**Effective hole mass and minimum direct gap in crystals of four elements**

The following table contains the effective hole mass and minimum direct gap of 9 crystals of four elements. None of the values are measured. They were obtained from calculations with r2SCAN in GPAW. The mean atomic mass needs no calculation, since it is determined by the formula of each crystal.

| crystal | structure | hole mass (mₑ) | minimum direct gap (eV) | mean atomic mass (u) |
|---|---|---|---|---|
| YAl2GaN4 | P-42m | 1.5 | 3.00 | 34 |
| Lu2YScO6 | R3 | 1.3 | 4.72 | 58 |
| Cs2RbAsBr6 | Fm-3m | 1.2 | 3.17 | 91 |
| ZnPb2Te2Se | P3m1 | 0.6 | 1.19 | 136 |
| ScAlIn2N4 | C2/m | 0.5 | 2.35 | 45 |
| Y2ScInN4 | P4mm | 0.4 | 0.85 | 49 |
| Rb2CuSbCl6 | Fm-3m | 0.4 | 1.89 | 57 |
| Mg3Zn2Cd3Te8 | Pm | 0.4 | 1.65 | 98 |
| Al2Ga2InAs5 | Cm | 0.2 | 1.31 | 68 |

Of all the entries, Al2Ga2InAs5 shows the smallest effective hole mass and YAl2GaN4 the largest, with values of 0.2 mₑ and 1.5 mₑ respectively. A larger effective hole mass usually goes together with a larger minimum direct gap in this table.

The comparison of ZnPb2Te2Se with Rb2CuSbCl6 runs against this pattern. Although ZnPb2Te2Se has a larger effective hole mass (0.6 mₑ versus 0.4 mₑ), its minimum direct gap of 1.19 eV is smaller than that of Rb2CuSbCl6 (1.89 eV). The mean effective hole mass is 0.4 mₑ among the 3 crystals that contain indium and 0.9 mₑ among those that do not.